Crystals of space group Cm, density, band gap and mean nearest-neighbour distance

The density, band gap and mean nearest-neighbour distance in this table come from PBE calculations in VASP and cover 10 crystals of space group Cm. The mean atomic mass needs no calculation and follows directly from each formula.

```
crystal,mean atomic mass (u),density (g/cm³),band gap (eV),mean nearest-neighbour distance (Å)
Li2TaNbO6,38.4,5.043,2.867,1.9123
Si3Ge5C2,47.1,4.488,0.000,2.0893
Hf2Ti2CN3,63.3,9.668,0.000,2.1914
Y2GaInN4,52.3,6.435,0.818,2.2176
Si2Ge5Sn,67.3,4.609,0.000,2.4420
GePb2C,124.8,8.054,0.000,2.4522
AlIn4AsP4,68.5,4.415,0.573,2.5111
GaInAs2,83.6,5.204,0.000,2.5367
AlGaIn2Sb3As,95.8,5.047,0.000,2.6463
Pb4AsTe2Br,154.9,7.614,0.310,3.0863
```

Sorting by mean nearest-neighbour distance puts the crystals roughly, but not exactly, in order of rising mean atomic mass. GaInAs2 does not fit the trend. Compared with GePb2C, its mean nearest-neighbour distance is larger (2.5367 Å against 2.4522 Å), while its mean atomic mass is lower (83.6 u against 124.8 u).

PBE usually underestimates band gaps relative to measurement. Compared with measurement, PBE volumes are usually slightly larger, and the densities correspondingly slightly smaller. Not every crystal here is known to be makeable. Calculations like these don't answer that question, and some of the crystals exist only on paper.